# Maximum atomic spin moment and work function of sheets that contain vanadium

For 6 sheets that contain vanadium, the table reports the maximum atomic spin moment and work function. These are calculated values: VASP was used with BLYP throughout. Structural relaxation was done beforehand with PBE, and the values here were calculated on those structures.

| crystal | max. spin moment of an atom (μB) | work function (eV) |
|---|---|---|
| ZrVS4 | 1.014 | 5.644 |
| HfVS4 | 1.027 | 5.633 |
| ZrHfV2S8 | 1.042 | 5.639 |
| VSn2Se6 | 1.049 | 5.405 |
| Zr2VSe6 | 1.203 | 5.282 |
| Hf2VSe6 | 1.233 | 5.285 |

Looking at the maximum atomic spin moment and the work function side by side, one tends to fall as the other rises. Compare ZrHfV2S8 with HfVS4. Although ZrHfV2S8 has the larger maximum atomic spin moment (1.042 μB, against 1.027 μB for HfVS4), its work function of 5.639 eV is larger than the 5.633 eV of HfVS4. Among the crystals, 3 contain sulfur. Their mean work function is 5.639 eV, compared with 5.324 eV for the others. Of all crystals in the table, ZrVS4 has the largest work function (5.644 eV) and Zr2VSe6 the smallest (5.282 eV).